A table of computed mean nearest-neighbour distance, maximum zone-centre phonon frequency without LO shift and density for crystals of the CsCl type

Computed values of the mean nearest-neighbour distance, maximum zone-centre phonon frequency without LO shift and density are given for 14 crystals of the CsCl type. We used PBE within GPAW.

```
crystal	mean nearest-neighbour distance (Å)	max. phonon at Γ, no LO shift (cm⁻¹)	density (g/cm³)
ZnNi	2.502	235.60	8.54
TiFe	2.561	242.75	6.66
AlCu	2.595	238.68	5.58
FePd	2.644	175.85	9.47
MgRh	2.707	269.96	6.91
TiPt	2.753	139.99	12.56
HfRu	2.812	163.38	13.56
HfOs	2.822	151.21	17.70
ZrRu	2.828	180.80	9.17
MnCd	2.845	174.45	7.84
MgAu	2.863	189.37	10.17
YCu	3.015	139.26	6.00
AgSn	3.086	77.34	8.32
CsBr	3.804	55.34	4.17
```

Among these crystals, the mean nearest-neighbour distance is largest for CsBr (3.804 Å). It is smallest for ZnNi (2.502 Å). A higher maximum zone-centre phonon frequency without LO shift usually goes with a smaller mean nearest-neighbour distance in this set. MgAu and TiPt run against this trend. MgAu has the higher maximum zone-centre phonon frequency without LO shift (189.37 cm⁻¹ against 139.99 cm⁻¹). Yet its mean nearest-neighbour distance is larger (2.863 Å against 2.753 Å). Measured volumes are usually slightly smaller than those from PBE. The calculated densities are thus slightly too low.